This report covers 14 point defects in crystals that contain nitrogen. Their defect formation energy and density of states near the Fermi level were obtained from PBEsol calculations carried out in Quantum ESPRESSO and are given in the following table.

| crystal | crystal structure | defect | defect formation energy (eV) | DOS within 0.4 eV of the Fermi level (states/eV per atom) |
|---|---|---|---|---|
| Hf2Ti3CN4 | R3m | N-on-C antisite, cell of 40 atoms | −1.95 | 0.336 |
| In2AsN | P-4m2 | As interstitial, cell of 33 atoms | 0.80 | 0.112 |
| Nb2CN | Pmmn | N vacancy, cell of 31 atoms | 1.50 | 0.403 |
| WMoN2 | P-6m2 | W vacancy, cell of 35 atoms | −1.40 | 0.449 |
| Ti2CN | P4/mmm | N vacancy, cell of 31 atoms | 3.04 | 0.296 |
| Zr2Hf3N5 | R-3m | N vacancy (site 1 of 3), cell of 29 atoms | 3.49 | 0.316 |
| TiMo3N4 | P6_3/mmc | Mo-on-Ti antisite, cell of 32 atoms | 2.21 | 0.454 |
| HfTiN2 | P4/mmm | Ti vacancy, +2% biaxial strain in the (001) plane, cell of 31 atoms | 2.83 | 0.392 |
| Zr4Al2CN | P-3m1 | Al interstitial, cell of 33 atoms | −0.35 | 0.368 |
| AlFe3N4 | R3m | Al vacancy, cell of 31 atoms | 5.77 | 0.660 |
| NbIn3N4 | Pm-3m | N vacancy (next to 6 In), cell of 31 atoms | −0.31 | 0.184 |
| ZrHf2W3N6 | P-6 | W-on-Hf antisite (site 2 of 2), cell of 36 atoms | 3.94 | 0.211 |
| InN | I4/mmm | N vacancy, −2.4% biaxial strain in the (001) plane, cell of 31 atoms | 1.81 | 0.133 |
| Ga2AsN | P3m1 | Ga vacancy (3-fold site), cell of 35 atoms | 0.91 | 0.153 |

Among all entries, the defect formation energy is highest for the Al vacancy in AlFe3N4, with 5.77 eV, and lowest for the N-on-C antisite in Hf2Ti3CN4, with −1.95 eV. No clear relation between density of states near the Fermi level and defect formation energy is apparent in this table. An almost identical density of states near the Fermi level, 0.449 states/eV per atom for the W vacancy in WMoN2 and 0.454 states/eV per atom for the Mo-on-Ti antisite in TiMo3N4, does not lead to a similar defect formation energy. The values are −1.40 eV and 2.21 eV. The defect energies are stated for neutral defects, with atoms exchanged with the pure elements.